I have now computed mean nearest-neighbour distance and density for 15 crystals of space group Pmc2_1 with PET-OMAD-S, running UPET, and the results are collected in the following table. I list the mean atomic mass for reference. It comes from the chemical formula, not from the calculations. Whether all of these crystals can actually be made is not shown by calculations like these, and some of them exist only on paper.

```json
[
  {"crystal": "ZrHfSi2", "mean nearest-neighbour distance (Å)": 2.58, "density (g/cm³)": 7.96, "mean atomic mass (u)": 81},
  {"crystal": "B2PN", "mean nearest-neighbour distance (Å)": 1.69, "density (g/cm³)": 3.22, "mean atomic mass (u)": 17},
  {"crystal": "GePbSeS", "mean nearest-neighbour distance (Å)": 2.53, "density (g/cm³)": 6.88, "mean atomic mass (u)": 98},
  {"crystal": "ZnCdO2", "mean nearest-neighbour distance (Å)": 2.02, "density (g/cm³)": 6.30, "mean atomic mass (u)": 52},
  {"crystal": "LuNbSi2", "mean nearest-neighbour distance (Å)": 2.55, "density (g/cm³)": 7.99, "mean atomic mass (u)": 81},
  {"crystal": "AlGaPN", "mean nearest-neighbour distance (Å)": 2.05, "density (g/cm³)": 3.92, "mean atomic mass (u)": 35},
  {"crystal": "AlTlPN", "mean nearest-neighbour distance (Å)": 2.11, "density (g/cm³)": 6.36, "mean atomic mass (u)": 69},
  {"crystal": "CoNiSiGe", "mean nearest-neighbour distance (Å)": 2.28, "density (g/cm³)": 7.39, "mean atomic mass (u)": 55},
  {"crystal": "MoSnO5", "mean nearest-neighbour distance (Å)": 1.84, "density (g/cm³)": 4.38, "mean atomic mass (u)": 42},
  {"crystal": "NbPt2Si3", "mean nearest-neighbour distance (Å)": 2.46, "density (g/cm³)": 10.43, "mean atomic mass (u)": 95},
  {"crystal": "CoNiGe2", "mean nearest-neighbour distance (Å)": 2.32, "density (g/cm³)": 8.47, "mean atomic mass (u)": 66},
  {"crystal": "Ga3AlN4", "mean nearest-neighbour distance (Å)": 1.92, "density (g/cm³)": 5.44, "mean atomic mass (u)": 37},
  {"crystal": "CaF2", "mean nearest-neighbour distance (Å)": 2.25, "density (g/cm³)": 3.10, "mean atomic mass (u)": 26},
  {"crystal": "Cu2BrCl", "mean nearest-neighbour distance (Å)": 2.31, "density (g/cm³)": 5.01, "mean atomic mass (u)": 61},
  {"crystal": "NbWO5", "mean nearest-neighbour distance (Å)": 1.84, "density (g/cm³)": 5.13, "mean atomic mass (u)": 51}
]
```

On the whole, a higher mean atomic mass is mostly found in the crystals whose density is higher. I note an exception in CoNiGe2 compared with GePbSeS: its density is higher (8.47 g/cm³ versus 6.88 g/cm³), while its mean atomic mass is lower (66 u versus 98 u). The volume per atom explains why GePbSeS is less dense than CoNiGe2 even with heavier atoms. For GePbSeS it is 23.6 Å³, for CoNiGe2 only 12.9 Å³. Density is the mean atomic mass divided by this volume, so the larger volume of GePbSeS decides the comparison. Of the crystals in the table, NbPt2Si3 has the highest density (10.43 g/cm³) and CaF2 the lowest density (3.10 g/cm³).